## Maximum zone-centre phonon frequency without LO shift, c-axis Drude plasma energy and c-axis product of resistivity and mean free path in a set of crystals that contain tantalum

For 15 crystals that contain tantalum, the maximum zone-centre phonon frequency without LO shift, c-axis Drude plasma energy and c-axis product of resistivity and mean free path were calculated with PBEsol, using the unnamed plane-wave code, and are listed in the table.

```
crystal    structure  max. phonon at Γ, no LO shift (cm⁻¹)  c-axis Drude plasma energy (eV)  c-axis product of resistivity and mean free path (×10⁻¹⁶ Ω m²)
TaCuRhRu        P4mm                                 232.8                            3.305                                                          23.155
Ta2CuRu         P4mm                                 214.8                            3.436                                                          18.019
TaVMoP3          P-6                                 403.4                            3.761                                                          15.253
ZrTaVN3          P-6                                 723.2                            3.642                                                          13.006
HfTaCN          P3m1                                 659.8                            4.986                                                          11.900
TiTaC2          R-3m                                 728.2                            6.297                                                           9.130
Ta2PtW        P4/mmm                                 190.1                            5.188                                                           8.968
TaNbAl2       I4/mmm                                 316.8                            6.649                                                           8.403
Ta2MoC3        P-3m1                                 679.3                            6.381                                                           8.277
HfTaN2         P-6m2                                 659.0                            5.874                                                           7.893
TiTaNbRu3       P4mm                                 289.3                            4.456                                                           7.772
TaCu2         P6/mmm                                 259.8                            7.466                                                           7.256
TaNb2Mo3      P4/mmm                                 255.9                            7.617                                                           7.207
TaWMoN3           R3                                 561.0                            6.703                                                           6.522
Ti2Ta3        I4/mmm                                 211.3                            5.465                                                           6.495
```

- Across these entries, the maximum zone-centre phonon frequency without LO shift and the c-axis product of resistivity and mean free path vary without an evident pattern between them.
- The 3 crystals that contain carbon have a mean maximum zone-centre phonon frequency without LO shift of 689.1 cm⁻¹, while the others have a mean of 359.8 cm⁻¹.
- At 728.2 cm⁻¹, the maximum zone-centre phonon frequency without LO shift of TiTaC2 is the highest in the set. At the other end is Ta2PtW, with 190.1 cm⁻¹.
- For Ta2CuRu and Ti2Ta3, the maximum zone-centre phonon frequency without LO shift is almost the same (214.8 cm⁻¹ against 211.3 cm⁻¹), whereas the c-axis product of resistivity and mean free path differs clearly (18.019 ×10⁻¹⁶ Ω m² against 6.495 ×10⁻¹⁶ Ω m²).